The table lists the change in volume per atom, maximum atomic spin moment, gap between filled and empty levels and distance to the site's neighbours of 8 bismuth-doped crystals. The values were calculated with r2SCAN+D3(BJ) in VASP 6.6.1.

<table>
<tr><th>crystal</th><th>crystal structure</th><th>defect</th><th>change in volume (%)</th><th>max. spin moment of an atom (μB)</th><th>gap between filled and empty levels (eV)</th><th>mean distance to neighbours (Å)</th></tr>
<tr><td>GeSiC2</td><td>P-6m2</td><td>Bi-doped, cell of 36 atoms</td><td>6.55</td><td>0.11</td><td>0.12</td><td>2.1368</td></tr>
<tr><td>W2Se3S</td><td>P3m1</td><td>Bi-doped, cell of 24 atoms</td><td>5.46</td><td>0.22</td><td>0.00</td><td>2.6928</td></tr>
<tr><td>HgS</td><td>P3_221</td><td>Bi-doped, cell of 24 atoms</td><td>4.04</td><td>0.32</td><td>0.36</td><td>2.7305</td></tr>
<tr><td>HfS3</td><td>P2_1/m</td><td>Bi-doped, cell of 32 atoms</td><td>2.77</td><td>0.27</td><td>0.26</td><td>2.9179</td></tr>
<tr><td>HgSe</td><td>P3_221</td><td>Bi-doped, cell of 24 atoms</td><td>2.22</td><td>0.30</td><td>0.18</td><td>2.7545</td></tr>
<tr><td>TiS3</td><td>P2_1/m</td><td>Bi-doped, cell of 32 atoms</td><td>2.11</td><td>0.23</td><td>0.00</td><td>2.4977</td></tr>
<tr><td>W4Se5S3</td><td>P3m1</td><td>Bi-doped, cell of 36 atoms</td><td>1.41</td><td>0.18</td><td>0.00</td><td>2.8723</td></tr>
<tr><td>W4TeSe4S3</td><td>P3m1</td><td>Bi-doped, cell of 36 atoms</td><td>1.38</td><td>0.18</td><td>0.00</td><td>2.8754</td></tr>
</table>

The table holds 3 crystals that contain tungsten. The mean gap between filled and empty levels is 0.00 eV for these and 0.18 eV for the rest. Crystals with a larger maximum atomic spin moment mostly have a larger gap between filled and empty levels as well. Bi-doped W2Se3S goes against this tendency when set beside Bi-doped GeSiC2. Its maximum atomic spin moment is larger (0.22 μB against 0.11 μB). Its gap between filled and empty levels is smaller (0.00 eV against 0.12 eV).